This entry collects change in volume per atom, substitution energy and distance to the site's neighbours of 19 point defects in crystals that contain tin, each obtained with PET-OMat-S in UPET 0.3.1.

| crystal | crystal structure | defect | change in volume (%) | substitution energy (eV) | mean distance to neighbours (Å) |
|---|---|---|---|---|---|
| ZrHf2SnO8 | Pmmm | La-doped, cell of 24 atoms | 4.833 | 3.73 | 2.33 |
| NaSn2BiO6 | R3 | Ga-doped, cell of 30 atoms | −1.749 | 0.98 | 2.07 |
| ZnSnP2 | I-42d | Er-doped, cell of 32 atoms | 1.169 | −0.98 | 2.65 |
| Si2Ge3Sn | C222 | Bi-doped, cell of 24 atoms | 4.234 | 0.81 | 2.77 |
| Cu3AuSn4 | P-3m1 | Fe-doped, cell of 32 atoms | −0.689 | 0.50 | 2.67 |
| ZrHfSn | P-62m | Na-doped, cell of 27 atoms | 0.236 | 1.35 | 2.83 |
| Si3GeSnC3 | P3m1 | B-doped, cell of 32 atoms | 1.054 | −0.94 | 2.08 |
| Cs2SnI4Br2 | I4/mmm | Te-doped, cell of 36 atoms | 0.068 | 2.19 | 2.86 |
| Ba2SnO4 | I4/mmm | Ga-doped, cell of 35 atoms | −1.300 | 1.16 | 2.07 |
| Si6Ge5Sn | P3m1 | P-doped, cell of 36 atoms | −0.257 | −0.36 | 2.49 |
| AgSnSe2 | R-3m | S-doped, cell of 28 atoms | −0.760 | 0.08 | 2.80 |
| Si5Sn | P-3m1 | Al-doped, cell of 36 atoms | 0.353 | 0.40 | 2.55 |
| Cu2ZnSnSe4 | I-4 | Ru-doped, cell of 32 atoms | −2.267 | 1.81 | 2.40 |
| Si2GeSn | P3m1 | B-doped, cell of 36 atoms | −2.495 | 0.45 | 2.23 |
| Si3GeSn | R3m | Al-doped, cell of 30 atoms | 0.719 | 0.13 | 2.50 |
| MgSnN2 | P-6m2 | C-doped, cell of 32 atoms | 1.251 | 3.62 | 2.25 |
| Cu2ZnSnS4 | I-4 | Mn-doped, cell of 32 atoms | 0.277 | 0.35 | 2.39 |
| SiGe5Sn2 | I-4 | Al-doped, cell of 32 atoms | 0.593 | −0.02 | 2.49 |
| Si3Ge5Sn2 | Cm | Ga-doped, cell of 30 atoms | −1.580 | −0.21 | 2.48 |

- No clear link between substitution energy and distance to the site's neighbours appears among these crystals.
- The substitution energy of La-doped ZrHf2SnO8, 3.73 eV, is the highest substitution energy listed, while that of Er-doped ZnSnP2, −0.98 eV, is the lowest substitution energy.
- The 3 crystals that contain oxygen have a mean substitution energy of 1.96 eV, the others one of 0.57 eV.

Defect energies are given for neutral defects, with atoms exchanged with the pure elements.